**Crystals of three elements: volume per atom, transverse speed of sound, bulk modulus and longitudinal speed of sound**

All the values in the table below come from calculations, not measurements: PET-OMat-S in UPET was used to work out the volume per atom, transverse speed of sound, bulk modulus and longitudinal speed of sound of 16 crystals of three elements.

| crystal | volume per atom (Å³) | transverse speed of sound (km/s) | bulk modulus (GPa) | longitudinal speed of sound (km/s) |
|---|---|---|---|---|
| Mn4BC (Pbcm) | 8.694 | 3.689 | 249.11 | 7.1 |
| CoNiB2 (P4/mmm) | 7.788 | 2.651 | 288.22 | 6.9 |
| Y4InN5 (Immm) | 14.434 | 3.987 | 148.71 | 6.7 |
| PdAs2O6 (P-31m) | 11.107 | 3.255 | 133.74 | 6.1 |
| Fe2Co3Ge (P-3m1) | 11.669 | 2.891 | 167.92 | 5.5 |
| VWGe4 (Pmc2_1) | 15.828 | 3.224 | 143.88 | 5.4 |
| VZnNi (Imm2) | 12.479 | 2.559 | 161.16 | 5.4 |
| Fe3CoNi3 (Cm) | 11.183 | 2.741 | 155.55 | 5.3 |
| VFeAs2 (P-3m1) | 14.933 | 2.784 | 126.58 | 5.3 |
| Al3Ga4As7 (R3m) | 23.690 | 2.974 | 62.53 | 5.1 |
| Mn3Ni3Ge2 (Amm2) | 11.816 | 2.657 | 93.49 | 4.5 |
| Cr5NiTe6 (P-3m1) | 22.198 | 1.891 | 49.26 | 3.5 |
| Ni2SbBr (P-4m2) | 20.760 | 1.440 | 53.62 | 3.3 |
| Ge2SnPb (Cm) | 31.688 | 1.868 | 39.90 | 3.3 |
| RbCd6Au4 (P-6m2) | 23.884 | 1.162 | 50.99 | 2.6 |
| RbHgBr3 (cubic perovskite) | 36.035 | 1.258 | 22.16 | 2.6 |

As a rule, crystals with a higher bulk modulus have a smaller volume per atom, though there are exceptions. Compare VZnNi with PdAs2O6. Although VZnNi has the higher bulk modulus of the two (161.16 GPa and 133.74 GPa), its volume per atom of 12.479 Å³ is larger than the 11.107 Å³ of PdAs2O6.